The table lists 10 crystals of space group R3m with their band gaps, calculated with HSE06 in the unnamed code. The crystal structures had been relaxed beforehand with PBEsol. The mean atomic mass requires no calculation beyond the formula.

```
crystal     band gap (eV)  mean atomic mass (u)
HfVN2                 0.0                 64.36
AlGaBi2               0.0                128.67
AlInBiP               0.0                 95.44
Ga2BiSb               0.0                117.55
In2BiSb               0.0                140.09
Zn5Hg2Te6S            0.5                108.98
GaAlSb2               1.0                 85.06
Al2BiSb               1.1                 96.18
AlInCdO4              2.6                 45.46
Si3CO8                6.9                 18.69
```

Averaged over the 5 crystals that contain bismuth, the band gap is 0.2 eV. Over the remaining crystals it is 2.2 eV. The band gap and the mean atomic mass tend to move in opposite directions. Zn5Hg2Te6S and HfVN2 run against this. Zn5Hg2Te6S has the larger band gap (0.5 eV against 0.0 eV), but its mean atomic mass, 108.98 u, is higher than the 64.36 u of HfVN2.